## Calculated surface energy and mean nearest-neighbour distance of films with (11-20) faces that contain carbon

The table lists the surface energy and mean nearest-neighbour distance of 17 films with (11-20) faces that contain carbon. All values were calculated with MACE-MPA-0 in MACE.

```
crystal          crystal structure    film  surface energy (J/m²)  mean nearest-neighbour distance (Å)
ZrWC2(11-20)                 P-6m2   6.2 Å                    2.9                               2.1280
Nb2CN(11-20)                  R-3m   6.3 Å                    2.2                               2.1057
Ti2CN(11-20)                  R-3m   8.9 Å                    3.1                               2.0578
Zr2CN(11-20)                  R-3m   9.8 Å                    2.8                               2.2107
GePb3C2(11-20)                P3m1   5.9 Å                   -0.3                               2.1666
WMo2C3(11-20)                P-6m2   4.3 Å                    3.4                               2.0903
BaMgC2O6(11-20)               R-3m   5.0 Å                    0.8                               1.5083
HfNbCN(11-20)                P-6m2   7.4 Å                    1.7                               2.0957
TiNbC2(11-20)                 R-3m   4.6 Å                    3.1                               2.1223
WSiC2(11-20)                P6_3mc   7.8 Å                    2.2                               1.8976
TaC(11-20)                 WC type   7.6 Å                    2.3                               2.1733
MoSiC2(11-20)               P6_3mc   7.8 Å                    2.1                               1.8906
NbSi3C4(11-20)                P3m1   6.3 Å                    2.1                               1.8649
GeSn2C(11-20)                  R3m   5.9 Å                    0.3                               2.1951
TaNbC2(11-20)                 R-3m   9.5 Å                    2.6                               2.1686
Cs2PdC2(11-20)               P-3m1  11.5 Å                    0.2                               2.1610
Y2SeC(11-20)                  R-3m   3.7 Å                    1.0                               2.3920
```

The surface energy and the mean nearest-neighbour distance show no clear relation in this table. The surface energy is highest for WMo2C3(11-20), at 3.4 J/m². It is lowest for GePb3C2(11-20), at -0.3 J/m².